# Mean nearest-neighbour distance and band gap in films with (11-20) faces

For 14 films with (11-20) faces, we calculated the mean nearest-neighbour distance and band gap with PBE, using Quantum ESPRESSO 7.5. The results are collected in the table that follows.

```
crystal            crystal structure    film  mean nearest-neighbour distance (Å)  band gap (eV)
Rh(11-20)                        hcp   8.2 Å                                 2.59           0.00
AlAg(11-20)                  WC type   8.9 Å                                 2.71           0.00
ZrHf3(11-20)                   P-6m2   8.0 Å                                 3.03           0.00
ZrHf3N4(11-20)                  R-3m   8.0 Å                                 2.17           0.00
FeNi(11-20)                     R-3m   8.8 Å                                 2.45           0.00
CaCd2As2(11-20)                P-3m1   8.9 Å                                 2.77           0.39
Ga2AsP(11-20)                    R3m   6.0 Å                                 2.40           0.43
In4AsP2N(11-20)                  R3m   8.2 Å                                 2.41           0.73
CdSiSbN(11-20)                  P3m1   5.9 Å                                 2.03           0.81
Al2SbP(11-20)                    R3m   8.3 Å                                 2.44           0.95
Cs2PtI3Cl3(11-20)                R3m  12.1 Å                                 2.76           1.25
Ga3SbAsP(11-20)                 P3m1   4.1 Å                                 2.42           1.44
La2SO2(11-20)                  P-3m1   8.1 Å                                 2.43           2.54
K2NaCl3(11-20)                 P-3m1   4.3 Å                                 2.83           4.53
```

The mean nearest-neighbour distance does not appear to follow the band gap in any clear way for this set of crystals. The mean nearest-neighbour distance ranges from 2.03 Å for CdSiSbN(11-20) up to 3.03 Å for ZrHf3(11-20).